# The shear modulus and longitudinal speed of sound of crystals of four elements

Below are 14 crystals of four elements with their shear modulus and longitudinal speed of sound. Every value comes from a MACE-MPA-0 calculation in MACE.

| crystal | shear modulus (GPa) | longitudinal speed of sound (km/s) |
|---|---|---|
| MgZnPI (Pmm2) | 12.24 | 3.7 |
| Mg3Sn3Se2S4 (P2/m) | 20.92 | 4.1 |
| HfTi2Pb3O9 (Pmm2) | 21.33 | 3.5 |
| Zn3Be3TeSe5 (Cm) | 31.15 | 4.7 |
| ZnBeSi2As4 (I-42m) | 37.09 | 5.4 |
| LuY3Zr4Hf8 (P-6m2) | 38.60 | 3.7 |
| Al2Ni6BiSb (Pmm2) | 43.97 | 4.8 |
| Ba2ScCu3O7 (Pmmm) | 45.69 | 4.9 |
| Sr2LiReO6 (Fm-3m) | 47.90 | 5.0 |
| KYNb2O6 (P4/mmm) | 63.84 | 7.1 |
| Ta2VCN2 (Pm) | 67.80 | 5.2 |
| Ti2NbCo8Cu (Pmm2) | 72.70 | 6.1 |
| ZrHfNi4Si4 (Cmmm) | 79.47 | 6.0 |
| MnFeCoNi5 (Pmm2) | 97.34 | 6.1 |

- There is a tendency for the shear modulus to be higher in crystals whose longitudinal speed of sound is higher.
- Compare ZnBeSi2As4 with Ba2ScCu3O7: a higher longitudinal speed of sound for ZnBeSi2As4 (5.4 km/s against 4.9 km/s) comes with a lower shear modulus (37.09 GPa against 45.69 GPa).
- The longitudinal speed of sound ranges from 3.5 km/s for HfTi2Pb3O9 to 7.1 km/s for KYNb2O6.